A survey of mean nearest-neighbour distance and density in crystals of three elements

Here we compare 17 crystals of three elements in terms of their mean nearest-neighbour distance and density. The values were computed with PBEsol, using GPAW 26.7.0.

```
crystal    structure  mean nearest-neighbour distance (Å)  density (g/cm³)
Mg6Te5Se        P3m1                                2.728             3.73
Cu2AuBi3       P-3m1                                2.712            11.84
Ga2SbAs        P-6m2                                2.710             6.61
Ti2NbRu3      P4/mmm                                2.646             9.36
FeNiPd2       P4/mmm                                2.623            10.46
Nb4AsP3           C2                                2.525             7.03
Nb2SiS          Imm2                                2.511             6.47
Pt7Si2Ge2       P3m1                                2.463            14.57
InGeB       P6_3/mmc                                2.444             6.00
TiMo2N        P4/nmm                                2.188             8.41
LaCo2B2       I4/mmm                                2.187             7.18
Si11Ge3C2         Cm                                2.146             3.23
NaCrO2          R-3m                                2.095             4.36
HfTi4N5         I4/m                                2.094             7.44
Ag4TeO5          P-1                                2.052             7.67
LuAlO3          P3m1                                1.942             7.12
GaAlN2         P-6m2                                1.938             4.85
```

Knowing the mean nearest-neighbour distance of a crystal here tells us little about its density, since the two do not appear to be related in any clear way. With a mean nearest-neighbour distance of 2.728 Å for Mg6Te5Se and 2.712 Å for Cu2AuBi3, the two crystals are close in this respect, but their density values of 3.73 g/cm³ and 11.84 g/cm³ are clearly apart.